### Calculated formation energies for crystals that contain rhenium

Here are 7 crystals that contain rhenium with their formation energies, calculated with r2SCAN+D3(BJ) using VASP. The mean atomic mass in the table is not a calculated result. It follows directly from the formula.

\begin{tabular}{lrrr}
\hline
crystal & structure & mean atomic mass (u) & formation energy (eV/atom) \\
\hline
Ti2TaReS8 & P2/m & 60 & -1.18 \\
ReW2MoS8 & P3m1 & 76 & -0.85 \\
ReMo3Se2S6 & Cm & 69 & -0.82 \\
Ta2ReSe4S2 & P3m1 & 103 & -0.72 \\
NbRe3Se3S5 & P3m1 & 87 & -0.52 \\
Re2Mo2Se7S & P3m1 & 96 & -0.47 \\
ReWMo2P4I4 & Pm & 99 & -0.02 \\
\hline
\end{tabular}

On the whole, the formation energy rises with the mean atomic mass in this table. Compare Ta2ReSe4S2 with Re2Mo2Se7S. The mean atomic mass of Ta2ReSe4S2 is higher (103 u against 96 u), and still its formation energy of -0.72 eV/atom is lower than that of Re2Mo2Se7S, which is -0.47 eV/atom. ReWMo2P4I4 has the highest formation energy in the table, at -0.02 eV/atom, and Ti2TaReS8 the lowest, at -1.18 eV/atom.